Calculations with PET-OMAD-S in UPET supply the outward shift of the neighbours, maximum shift of a host atom and defect formation energy of the 6 point defects in crystals that contain copper gathered in the following table.

\begin{tabular}{lrrrrr}
\hline
crystal & crystal structure & defect & mean outward shift of neighbours (Å) & max. shift of a host atom (Å) & defect formation energy (eV) \\
\hline
Cu5AuSn2 & Amm2 & Au vacancy, cell of 31 atoms & -0.087 & 0.233 & 0.426 \\
SrCuP & P6\_3/mmc & Sr vacancy, cell of 23 atoms & -0.010 & 0.058 & 3.683 \\
Cu2HgSiTe4 & I-42m & Cu-on-Hg antisite, cell of 32 atoms & -0.213 & 0.216 & 0.270 \\
CuAsS & Pnma & Cu-on-S antisite, cell of 24 atoms & 0.158 & 0.346 & 2.578 \\
Al4CuPt3 & R3 & Cu vacancy, cell of 31 atoms & -0.055 & 0.098 & 0.448 \\
CaCu5 & P6/mmm & Cu vacancy (8-fold site), cell of 35 atoms & 0.009 & 0.047 & 1.055 \\
\hline
\end{tabular}

Broadly, the outward shift of the neighbours and the defect formation energy move in the same direction: the larger the one, the higher the other, with some exceptions. One exception is the Cu-on-S antisite in CuAsS: its outward shift of the neighbours is larger than that of the Sr vacancy in SrCuP (0.158 Å against -0.010 Å), yet its defect formation energy, 2.578 eV, is lower than that of the Sr vacancy in SrCuP, 3.683 eV. Across the table, the outward shift of the neighbours is largest for the Cu-on-S antisite in CuAsS (0.158 Å) and smallest for the Cu-on-Hg antisite in Cu2HgSiTe4 (-0.213 Å). Here the defects carry no charge, and their energies assume exchange of atoms with the pure elements.